Below are calculated values of the formation energy, maximum zone-centre phonon frequency without LO shift and shear modulus for 10 crystals of space group Cm, obtained with MACE-MPA-0 in MACE.

| crystal | formation energy (eV/atom) | max. phonon at Γ, no LO shift (cm⁻¹) | shear modulus (GPa) |
|---|---|---|---|
| Ge7Sn5 | 0.0644 | 234.6 | 22.57 |
| Ga3SbPN | −0.1514 | 401.3 | 29.75 |
| In4SbAsP2 | −0.1774 | 291.7 | 21.08 |
| Ga5AsP2N2 | −0.2458 | 419.9 | 34.84 |
| Al3In2SbAs4 | −0.3106 | 333.3 | 25.12 |
| Al3AsPN | −0.6128 | 583.4 | 36.29 |
| Zr2Sn2SeS7 | −0.8962 | 306.6 | 20.78 |
| Mg2ZnCdS4 | −1.0666 | 333.0 | 20.02 |
| LuAlGa2O6 | −2.7142 | 746.0 | 65.03 |
| LuScAlGaO6 | −3.0784 | 724.3 | 68.46 |

There is a general tendency for the shear modulus to be higher where the maximum zone-centre phonon frequency without LO shift is higher. Mg2ZnCdS4 and Ge7Sn5 go against this tendency: with a maximum zone-centre phonon frequency without LO shift of 333.0 cm⁻¹, Mg2ZnCdS4 exceeds Ge7Sn5 (234.6 cm⁻¹) in this respect, yet its shear modulus, 20.02 GPa, is lower than that of Ge7Sn5, 22.57 GPa. For the 4 crystals that contain aluminium, the mean maximum zone-centre phonon frequency without LO shift comes to 596.8 cm⁻¹, and for the rest it comes to 331.2 cm⁻¹.